We calculated the density and lattice parameter a of 15 crystals with the Heusler structure with r2SCAN+rVV10, using the unnamed code, and collected the results in the table below. The mean atomic mass comes straight from the formula, not from the calculations.

```
crystal  density (g/cm³)  mean atomic mass (u)   a (Å)
LiCo2Si              6.5                 38.22  5.3963
NiPd2Sn             10.9                 97.56  6.1933
TiMnRh2              9.0                 77.16  6.1015
Al2PtIr             13.2                110.32  6.0522
AlRu2Mo              9.7                 81.27  6.0658
AlFe2Mo              8.0                 58.66  5.7992
LuMnRh2             11.3                108.93  6.3545
Al2NiRu              7.2                 53.43  5.8334
TaAlFe2             10.6                 79.91  5.8512
MnAg2Sn              8.9                 97.35  6.6205
AlFeCo2              7.4                 50.17  5.6443
Li2TmIn              6.1                 74.41  6.8615
TiFe2Si              7.0                 46.91  5.6328
Al2RhIr             11.0                 87.27  5.9591
NiCu2Pb             11.5                 98.25  6.1053
```

As a rule, a higher mean atomic mass comes with a larger lattice parameter a here, with some exceptions. Compare Al2PtIr and Li2TmIn. The mean atomic mass is 110.32 u for Al2PtIr and 74.41 u for Li2TmIn, so Al2PtIr has the higher mean atomic mass. Still, its lattice parameter a of 6.0522 Å is smaller than the 6.8615 Å of Li2TmIn. The 3 crystals that contain manganese have a mean lattice parameter a of 6.3588 Å, the rest one of 5.9495 Å.